**Calculated band gap, electron affinity and ionisation energy for single layers**

The band gap, electron affinity and ionisation energy of 7 single layers follow. They were calculated with SIESTA 5.4.2, using LDA. Before these calculations, the structures were relaxed with PBE+D3(BJ).

| crystal | band gap (eV) | electron affinity (eV) | ionisation energy (eV) |
|---|---|---|---|
| As | 0.270 | 4.09 | 4.36 |
| Sb2Se3 | 0.803 | 4.60 | 5.40 |
| Sc2Te3 | 0.387 | 5.04 | 5.42 |
| MgAu2SiS4 | 1.891 | 3.70 | 5.59 |
| MoSe2 | 1.568 | 4.17 | 5.74 |
| ScAgBr4 | 1.233 | 4.94 | 6.17 |
| CdI2O6 | 3.204 | 3.31 | 6.51 |

As a rule, the band gap is larger where the ionisation energy is higher. The rule is not strict. Not every pair fits. For ScAgBr4 the ionisation energy is 6.17 eV and the band gap is 1.233 eV. For MgAu2SiS4 they are 5.59 eV and 1.891 eV. The band gap of ScAgBr4 is smaller, although its ionisation energy is higher. The band gap is largest for CdI2O6, 3.204 eV, and smallest for As, 0.270 eV.